Below are 12 films that contain scandium with their mean nearest-neighbour distance and surface energy, all calculated with PET-OMat-S using UPET 0.3.1.

| crystal | crystal structure | film | mean nearest-neighbour distance (Å) | surface energy (J/m²) |
|---|---|---|---|---|
| Sc2GeTe4(100) | I-4m2 | 5.8 Å | 2.7872 | 0.13 |
| Li3Sc2AlAs3I3(10-10) | P31m | 6.0 Å | 2.6146 | 0.46 |
| ScTlS2(11-20) | P6_3/mmc | 5.6 Å | 2.6101 | 0.54 |
| YScInN3(110) | I4mm | 9.4 Å | 2.2534 | 0.79 |
| Sc3Ga2N5(110) | I4/mmm | 6.6 Å | 2.1402 | 0.95 |
| ScAlN2(110) | P4/mmm | 4.3 Å | 2.0534 | 1.03 |
| ScInN2(010) | Pmc2_1 | 18.3 Å | 2.1074 | 1.28 |
| ScAl2InN4(11-20) | P3m1 | 8.3 Å | 1.9189 | 1.33 |
| ScGaN2(11-20) | P3m1 | 5.0 Å | 1.9468 | 1.41 |
| Sc4AlN5(100) | I4/m | 10.4 Å | 2.1028 | 1.60 |
| Sc2InN3(100) | C2/m | 4.7 Å | 2.1684 | 2.16 |
| Sc2AlN3(010) | C2/c | 4.6 Å | 2.0530 | 2.69 |

Where the surface energy is higher, the mean nearest-neighbour distance tends to be smaller. Sc2InN3(100) and ScAlN2(110) go against it. Although the surface energy of Sc2InN3(100) (2.16 J/m²) is higher than that of ScAlN2(110) (1.03 J/m²), its mean nearest-neighbour distance (2.1684 Å) is larger than the 2.0534 Å of ScAlN2(110). Likewise, Sc4AlN5(100) has a higher surface energy than ScAl2InN4(11-20), 1.60 J/m² compared with 1.33 J/m², and still its mean nearest-neighbour distance is larger, 2.1028 Å compared with 1.9189 Å. The mean nearest-neighbour distance ranges from 1.9189 Å for ScAl2InN4(11-20) to 2.7872 Å for Sc2GeTe4(100).